# A comparison of distance to the site's neighbours and density of states near the Fermi level among point defects in crystals that contain aluminium

This screening covered 19 point defects in crystals that contain aluminium. Their distance to the site's neighbours and density of states near the Fermi level were computed with PBE in VASP 6.6.1 and are collected in the table.

| crystal | crystal structure | defect | mean distance to neighbours (Å) | DOS within 0.4 eV of the Fermi level (states/eV per atom) |
|---|---|---|---|---|
| HfNbAlC | P-6m2 | 25% Zr | 2.273 | 0.34 |
| CaAl2 | cubic Laves | Pb-doped, cell of 24 atoms | 2.998 | 0.49 |
| Al2NiCu | P4/mmm | 12.5% Ga | 2.725 | 0.25 |
| Ti12AlIn3N4 | Im-3m | 12.5% C | 2.108 | 0.99 |
| Zr2AlN | P6_3/mmc | B-doped, cell of 32 atoms | 2.319 | 0.38 |
| AlInSbP | P3m1 | 25% Mg | 2.666 | 0.15 |
| AlNi | R-3m | Au-doped, +1.6% biaxial strain in the (0001) plane, cell of 32 atoms | 2.716 | 0.49 |
| Al2Ga4PN5 | P3m1 | 5% O | 2.033 | 0.08 |
| AlCo2Si2 | P-3m1 | Ni-doped, cell of 30 atoms | 2.382 | 0.44 |
| AlMo3 | Pm-3n | Mn-doped, cell of 32 atoms | 2.764 | 0.53 |
| Al4NiCu2Ru | Cmmm | 12.5% Pd | 2.758 | 0.38 |
| ZnAl | R-3m | Pb-doped, cell of 32 atoms | 3.042 | 0.32 |
| NbAl6Mo | P4/mmm | Ge-doped, cell of 32 atoms | 2.766 | 0.38 |
| HfNb3Al2C2 | P3m1 | Sc-doped, cell of 32 atoms | 2.258 | 0.34 |
| MgAlAg2 | Heusler | Pd-doped, cell of 32 atoms | 2.748 | 0.24 |
| AlCuSnO4 | Imma | 12.5% N | 1.892 | 0.22 |
| Al5CuWMo | P4/mmm | Ti-doped, cell of 32 atoms | 2.814 | 0.27 |
| TaNbAl6 | P4/mmm | 4.17% Zn | 2.826 | 0.19 |
| Hf5Al2C3 | R-3m | S-doped, cell of 30 atoms | 2.434 | 0.32 |

Al2Ga4PN5 with 5% O and Ti12AlIn3N4 with 12.5% C mark the lower and upper limits of the density of states near the Fermi level, with 0.08 states/eV per atom and 0.99 states/eV per atom respectively. We see no consistent pattern linking density of states near the Fermi level to distance to the site's neighbours among these crystals.